# Crystals of space group I-4: calculated formation energy and mean nearest-neighbour distance

Using MACE 0.3.16 with MACE-MPA-0, we calculated the formation energy and mean nearest-neighbour distance of 15 crystals of space group I-4, and the results are collected in the table.

```
crystal      formation energy (eV/atom)  mean nearest-neighbour distance (Å)
AlCuHg2Se4                        −0.42                               2.5107
AlInAg2Se4                        −0.54                               2.5183
Cd4SiSnO8                         −1.64                               1.9347
GeSnSe4                           −0.29                               2.4239
SiGeO4                            −2.38                               1.6570
ZrHfSiGeS8                        −0.86                               2.2885
YScNb2O8                          −3.18                               1.9680
ZrHfSiGeO8                        −2.98                               1.8018
ZrHfSiGeSe8                       −0.65                               2.4673
Al5AsP4                           −0.61                               2.3847
Zr2HfSiO8                         −3.40                               1.8961
SrCaGaSbO6                        −2.37                               2.1104
MgSi2GeP4                         −0.17                               2.3373
AlGaAu2S4                         −0.48                               2.3535
LaTaSi2O8                         −3.00                               1.7578
```

Among all entries, AlInAg2Se4 shows the largest mean nearest-neighbour distance (2.5183 Å) and SiGeO4 the smallest (1.6570 Å). Across the table, mean nearest-neighbour distance mostly increases along with formation energy, so a higher formation energy tends to mean a larger mean nearest-neighbour distance. For MgSi2GeP4 (formation energy −0.17 eV/atom, mean nearest-neighbour distance 2.3373 Å) and AlInAg2Se4 (formation energy −0.54 eV/atom, mean nearest-neighbour distance 2.5183 Å), the tendency fails: the higher formation energy belongs to MgSi2GeP4, yet its mean nearest-neighbour distance is smaller. SiGeO4 and SrCaGaSbO6 have nearly the same formation energy (−2.38 eV/atom and −2.37 eV/atom) but clearly different mean nearest-neighbour distance: 1.6570 Å against 2.1104 Å.